Computed minimum optical phonon frequency and maximum zone-centre phonon frequency without LO shift of crystals of space group P3m1

Here 15 crystals of space group P3m1 are listed with minimum optical phonon frequency and maximum zone-centre phonon frequency without LO shift. These values were calculated in the unnamed code with rVV10. No calculation enters the mean atomic mass. It is fixed by the composition.

<table>
<tr><th>crystal</th><th>min. optical phonon at Γ (cm⁻¹)</th><th>mean atomic mass (u)</th><th>max. phonon at Γ, no LO shift (cm⁻¹)</th></tr>
<tr><td>Ti2TeSe2S</td><td>27.1</td><td>68.9</td><td>321</td></tr>
<tr><td>AlGaSbAs</td><td>47.5</td><td>73.3</td><td>336</td></tr>
<tr><td>Ge2BiSbTe5</td><td>-57.1</td><td>123.8</td><td>156</td></tr>
<tr><td>ZrHfSe2S2</td><td>24.1</td><td>82.0</td><td>307</td></tr>
<tr><td>ScGe2SbTe5</td><td>11.3</td><td>105.6</td><td>219</td></tr>
<tr><td>MoSeS</td><td>135.1</td><td>69.0</td><td>359</td></tr>
<tr><td>GaGe2SbTe5</td><td>-52.2</td><td>108.3</td><td>160</td></tr>
<tr><td>TiTeS</td><td>108.1</td><td>69.2</td><td>330</td></tr>
<tr><td>In3GeSbSe7</td><td>-71.9</td><td>91.0</td><td>193</td></tr>
<tr><td>Pt2TeSeS2</td><td>-202.7</td><td>110.1</td><td>265</td></tr>
<tr><td>TiSeS</td><td>115.1</td><td>53.0</td><td>338</td></tr>
<tr><td>Sn4TeS7</td><td>-140.7</td><td>68.9</td><td>317</td></tr>
<tr><td>Re4Te5S3</td><td>10.7</td><td>123.3</td><td>349</td></tr>
<tr><td>InGe2BiS5</td><td>17.2</td><td>69.9</td><td>274</td></tr>
<tr><td>Zr2SeS3</td><td>27.9</td><td>59.6</td><td>322</td></tr>
</table>

At 135.1 cm⁻¹, MoSeS has the highest minimum optical phonon frequency in the table. At the other end stands Pt2TeSeS2, with -202.7 cm⁻¹. Crystals with a higher maximum zone-centre phonon frequency without LO shift mostly have a higher minimum optical phonon frequency as well. The rule has exceptions. Compare Sn4TeS7 with ScGe2SbTe5. The maximum zone-centre phonon frequency without LO shift of Sn4TeS7 is higher: 317 cm⁻¹ against 219 cm⁻¹. The minimum optical phonon frequency of Sn4TeS7 is lower: -140.7 cm⁻¹ against 11.3 cm⁻¹. The tendency also fails for Re4Te5S3 and Ti2TeSe2S. Re4Te5S3 has the higher maximum zone-centre phonon frequency without LO shift, with 349 cm⁻¹ compared with 321 cm⁻¹. Its minimum optical phonon frequency of 10.7 cm⁻¹ is nonetheless lower than the value of 27.1 cm⁻¹ for Ti2TeSe2S. The 3 crystals that contain titanium have a mean minimum optical phonon frequency of 83.4 cm⁻¹. For the others the mean is -20.9 cm⁻¹.

Imaginary phonon frequencies are listed here as negative numbers. Where one appears, the structure is not stable in this form.